Mean nearest-neighbour distance and Debye temperature of crystals of space group Cm

Calculated mean nearest-neighbour distance and Debye temperature of 6 crystals of space group Cm. Method HSE06, program unnamed.

```
crystal,mean nearest-neighbour distance (Å),elastic Debye temperature (K)
AlB2SbAsP,2.144,534.84
Al2B4Sb2As3P,2.169,511.95
Zn3Be3TeSe5,2.319,326.11
BaSr3CaO5,2.476,421.38
Zr4Si3Ge5,2.632,480.92
Mg2Cd2Te3S,2.657,194.99
```

Mean nearest-neighbour distance ranges from 2.144 Å for AlB2SbAsP to 2.657 Å for Mg2Cd2Te3S. Where mean nearest-neighbour distance is larger, Debye temperature is mostly lower. Against the trend, Zr4Si3Ge5 has a larger mean nearest-neighbour distance than Zn3Be3TeSe5, 2.632 Å against 2.319 Å, while its Debye temperature of 480.92 K is higher than the 326.11 K of Zn3Be3TeSe5.

Not all crystals listed here are necessarily possible to make. Some exist only on paper, and calculations like these do not settle the question.